## Point defects in crystals that contain aluminium: substitution energy, distance to the site's neighbours and change in volume per atom

For 13 point defects in crystals that contain aluminium, substitution energy, distance to the site's neighbours and change in volume per atom were calculated with r2SCAN using VASP. The results are tabulated below.

```
crystal      crystal structure                      defect  substitution energy (eV)  mean distance to neighbours (Å)  change in volume (%)
CsAl3                    I-4m2  Sn-doped, cell of 24 atoms                      -0.3                             2.76                 0.946
TaAl3                     Cmmm  Nb-doped, cell of 36 atoms                      -0.3                             2.84                 0.054
TiAl3               Cu3Au type  Hf-doped, cell of 32 atoms                       0.1                             2.84                 1.058
ZrAl3               Cu3Au type  Hf-doped, cell of 32 atoms                       0.4                             2.88                -0.230
AlCuO2                    R-3m  Zn-doped, cell of 28 atoms                       0.8                             1.99                 1.011
Ti2NbAl9                  C2/m  Sn-doped, cell of 24 atoms                       0.8                             2.88                 1.896
Al4GaSb2As3                R3m  Sn-doped, cell of 30 atoms                       1.3                             2.61                -0.068
Al7As5P2                   R3m  Be-doped, cell of 42 atoms                       1.8                             2.28                -1.127
AlGa2AsP2                 P3m1  Si-doped, cell of 24 atoms                       1.8                             2.35                -0.671
ScAl2InN4                  I-4  Sn-doped, cell of 32 atoms                       1.9                             2.18                 0.742
Al2PN                     P3m1  Ge-doped, cell of 36 atoms                       2.5                             2.34                 0.298
AlCuS2                   I-42d  Ge-doped, cell of 32 atoms                       3.3                             2.41                 1.282
KAlSiO4                   P6_3  Fe-doped, cell of 42 atoms                       6.8                             1.78                 1.458
```

The change in volume per atom ranges from -1.127 % for Be-doped Al7As5P2 to 1.896 % for Sn-doped Ti2NbAl9. There is no evident relation between the change in volume per atom and the substitution energy among the crystals listed. The defects carry no charge, and atoms added or removed are taken from or given to the pure elements.